## Results for films with (0001) faces (minimum direct gap and ionisation energy)

I calculated the minimum direct gap and ionisation energy of 9 films with (0001) faces with PBE+D3, using CP2K 2026.2, and the values are collected in the table below. I should mention that the geometries were relaxed beforehand with PBEsol.

| crystal | crystal structure | film | minimum direct gap (eV) | ionisation energy (eV) |
|---|---|---|---|---|
| InCu3O2(0001) | R-3m | 13.0 Å | 0.250 | 4.32 |
| Ge3N4(0001) | P6_3/m | 7.7 Å | 0.796 | 5.94 |
| In2O3(0001) | R-3c | 7.3 Å | 1.687 | 6.80 |
| CdSnO3(0001) | R-3 | 10.0 Å | 1.749 | 6.55 |
| GaInO3(0001) | R-3 | 9.4 Å | 1.939 | 6.47 |
| GeO2(0001) | P3_221 | 5.7 Å | 1.941 | 8.07 |
| Ga2O3(0001) | R-3c | 6.7 Å | 3.203 | 7.28 |
| Al2O3(0001) | R-3c | 4.3 Å | 3.530 | 5.65 |
| La2O3(0001) | P-3m1 | 12.1 Å | 4.141 | 5.49 |

- There is no pattern I can make out linking ionisation energy to minimum direct gap for these crystals.
- For the 3 crystals that contain indium I get a mean minimum direct gap of 1.292 eV, against 2.560 eV for all the others.
- La2O3(0001) comes out on top in minimum direct gap at 4.141 eV, while InCu3O2(0001) sits at the bottom with 0.250 eV.